### Calculated density of states near the Fermi level, distance to the site's neighbours and change in volume per atom of point defects in crystals that contain silver

This section turns to 9 point defects in crystals that contain silver, whose density of states near the Fermi level, distance to the site's neighbours and change in volume per atom were computed with PBEsol as implemented in Quantum ESPRESSO and are listed in the table that follows.

| crystal | crystal structure | defect | DOS within 0.4 eV of the Fermi level (states/eV per atom) | mean distance to neighbours (Å) | change in volume (%) |
|---|---|---|---|---|---|
| VAgSeO | Pmm2 | 25% N | 0.5 | 1.82 | -0.742 |
| Ni7Ag | Fm-3m | 14.3% Co | 1.4 | 2.51 | 0.146 |
| YAgAu4 | F-43m | Cd-doped, cell of 24 atoms | 0.5 | 2.72 | 0.660 |
| LiInAg2 | Heusler | Ga-doped, cell of 32 atoms | 0.3 | 2.79 | 0.601 |
| In2Cu3Ag3 | Pmm2 | 25% Cd | 0.3 | 2.80 | -0.621 |
| ZnAg3 | P6_3/mmc | 25% Cu | 0.3 | 2.80 | -0.858 |
| AgAu3 | Cu3Au type | Pb-doped, cell of 32 atoms | 0.3 | 2.96 | 1.643 |
| MgCd4Ag5 | P4/mmm | 20% Pd | 0.3 | 2.99 | -1.855 |
| AlAg4 | R-3m | 25% In | 0.3 | 2.99 | 9.244 |

Looking across the table, the density of states near the Fermi level is mostly lower where the distance to the site's neighbours is larger, even if this does not hold for every pair of crystals. Ni7Ag with 14.3% Co runs against this tendency: its distance to the site's neighbours of 2.51 Å is larger than that of VAgSeO with 25% N (1.82 Å), yet its density of states near the Fermi level, 1.4 states/eV per atom, is higher than the 0.5 states/eV per atom found for VAgSeO with 25% N.